The table lists the mean nearest-neighbour distance and Fermi velocity of 7 crystals that contain nitrogen, as calculated with rVV10 in VASP 6.6.1.

```
crystal,structure,mean nearest-neighbour distance (Å),mean Fermi velocity (×10⁵ m/s)
HfNbN2,P4/mmm,2.2573,8.0
NbN,NiAs type,2.2347,4.2
HfVN2,R3m,2.0223,2.5
CrBN2,P-6m2,1.6714,1.6
VBN2,P-6m2,1.7207,2.8
TiNbN2,P4/mmm,2.1796,7.4
ScBN2,P-6m2,1.8463,1.8
```

For HfNbN2 a Fermi velocity of 8.0 ×10⁵ m/s was obtained, the highest in the set, and for CrBN2 one of 1.6 ×10⁵ m/s, the lowest. Crystals with a larger mean nearest-neighbour distance tend to have a higher Fermi velocity as well. This tendency is not followed by NbN and TiNbN2. Although NbN has the larger mean nearest-neighbour distance (2.2347 Å, compared with 2.1796 Å for TiNbN2), its Fermi velocity of 4.2 ×10⁵ m/s is lower than the 7.4 ×10⁵ m/s of TiNbN2. The mean nearest-neighbour distance of HfNbN2, 2.2573 Å, is close to that of NbN, 2.2347 Å. The Fermi velocity, however, is 8.0 ×10⁵ m/s for HfNbN2 and 4.2 ×10⁵ m/s for NbN. The 3 crystals that contain niobium have a mean Fermi velocity of 6.5 ×10⁵ m/s. For the others, the mean is 2.2 ×10⁵ m/s.